The table below lists the band gap and bulk modulus of 9 crystals of space group F-43m, all calculated with LDA in CP2K.

```
crystal      band gap (eV)  bulk modulus (GPa)
SiCO4                6.746                 187
ZnIn4CdO8            1.064                 155
SiGeO4               4.789                 134
TiSiO4               4.090                 121
ZrSiO4               4.901                 111
SnSiO4               3.223                 111
RbKAlAgF6            2.830                  69
CsRbAgSbCl6          0.865                  38
CsRbSnI6             0.000                  17
```

As a rule of thumb, a larger band gap goes with a higher bulk modulus in this table, with some exceptions. ZrSiO4 and ZnIn4CdO8 go against the tendency. Although the band gap of ZrSiO4 is larger (4.901 eV versus 1.064 eV), its bulk modulus is lower than that of ZnIn4CdO8 (111 GPa versus 155 GPa).

The bulk modulus ranges from 17 GPa for CsRbSnI6 up to 187 GPa for SiCO4. Splitting the table in two, we find a mean bulk modulus of 41 GPa for the 3 crystals that contain rubidium and of 136 GPa for the rest.